## Formation energy, volume per atom and maximum atomic spin moment of crystals that contain gadolinium

Take 17 crystals that contain gadolinium. Their formation energy, volume per atom and maximum atomic spin moment were worked out with PBE+U in VASP, and that is what the table shows. Keep in mind that the mean atomic mass is fixed by the formula and isn't calculated.

```
crystal	structure	formation energy (eV/atom)	mean atomic mass (u)	volume per atom (Å³)	max. spin moment of an atom (μB)
Gd2Al9Ir3	Cmcm	-0.85	81.0	17.0	6.93
GdRuB4	Pbam	-0.58	50.3	10.4	6.86
GdAu3Ge	P4/nmm	-0.47	164.2	21.1	6.94
RbGdMo2O8	C2/c	-2.57	46.9	14.2	6.84
Gd9W3MoP	P6_3/mmc	0.02	149.5	25.7	7.10
GdAg3Si2	Imma	-0.10	89.5	19.2	6.98
Gd3Ga3CoPd2	P-6	-0.69	105.9	19.7	6.96
GdInO3	P6_3cm	-2.94	64.0	14.9	6.84
GdPd6As4	P-6m2	-0.56	99.6	17.4	6.91
Gd2CO5	Cmcm	-3.20	50.8	13.0	6.84
Gd2Ga8Fe	P4/mmm	-0.42	84.4	18.6	6.92
GdFeO3	Pnma	-2.83	52.2	11.8	6.84
Gd2NiPtP2	Pmc2_1	-1.25	105.0	18.6	6.92
Gd4CoPb8	Pmm2	-0.27	180.4	28.1	6.96
Rb3GdF6	Fm-3m	-3.51	52.8	23.5	6.83
Gd3CoGe2	Pnma	-0.68	112.7	23.2	6.99
GdPt2Si	Pnma	-1.11	143.9	18.1	6.91
```

Gd9W3MoP comes out with the largest maximum atomic spin moment in the table, 7.10 μB, while Rb3GdF6 has the smallest, 6.83 μB. There is a tendency here: where the maximum atomic spin moment is larger, the formation energy is usually higher too. An exception is Gd3Ga3CoPd2: its maximum atomic spin moment is larger than that of Gd2Ga8Fe (6.96 μB against 6.92 μB), yet its formation energy is lower (-0.69 eV/atom against -0.42 eV/atom). If you split the table, the 4 crystals that contain oxygen come to a mean maximum atomic spin moment of 6.84 μB, and the rest to 6.94 μB.